Crystals of space group Cm: minimum direct gaps

This file covers 8 crystals of space group Cm. Their minimum direct gaps are results of calculations with PBE0@PBE in GPAW, not measured values. The geometries used here were obtained from an earlier relaxation with r2SCAN+D3(BJ). The mean atomic mass is determined by the formula and is therefore independent of the method used.

```
crystal      mean atomic mass (u)  minimum direct gap (eV)
W4Se5S3                     102.2                    2.488
Bi3SbTe4S2                  132.3                    1.186
Bi2Sb4Te8Se                 133.7                    0.995
W4SeS7                       86.6                    2.712
Bi5SbTe9                    154.3                    1.205
BiSbTe2Se                   133.0                    1.249
HfSeS                        96.5                    2.481
ZnCdBr2Cl2                   68.1                    5.289
```

Of the crystals listed, ZnCdBr2Cl2 has the largest minimum direct gap (5.289 eV) and Bi2Sb4Te8Se the smallest (0.995 eV). A higher mean atomic mass goes, for most of the crystals, with a smaller minimum direct gap. One case that departs from this is W4Se5S3, whose mean atomic mass of 102.2 u exceeds the 96.5 u of HfSeS, while its minimum direct gap of 2.488 eV is larger than the 2.481 eV of HfSeS. For the 4 crystals that contain tellurium, the minimum direct gap averages 1.159 eV. The other crystals average 3.242 eV.